**Calculated Young's modulus, elastic constant C33 and elastic constant C12 of crystals of space group P4/mmm**

For 11 crystals of space group P4/mmm, the Young's modulus, elastic constant C33 and elastic constant C12 were calculated with MACE-MPA-0 in MACE 0.3.16. The values are given below.

```
crystal    Young's modulus (GPa)  C33 (GPa)  C12 (GPa)
LaTiAl2O6                    271        324     139.48
NbAlC2                       250        374     161.20
KLaTi2O6                     249        320     103.90
YGaN2                        221        271      66.60
FeAg                         132        162      60.56
CaSnSO2                      115         63      84.92
Fe9Pd2Pt                     115        164     136.87
GaCd2Ni3                     107        138      95.06
La2Ti2SO5                    104        173     141.18
AuPd                         103        165     102.09
TiAg3                         70        120      54.47
```

Young's modulus: maximum for LaTiAl2O6 (271 GPa), minimum for TiAg3 (70 GPa). The Young's modulus and the elastic constant C33 tend to increase together. An exception is CaSnSO2: its Young's modulus is higher than that of AuPd (115 GPa against 103 GPa), yet its elastic constant C33 is lower (63 GPa against 165 GPa). Averaged over the 3 crystals that contain lanthanum, the Young's modulus is 208 GPa. Over the remaining crystals it is 139 GPa.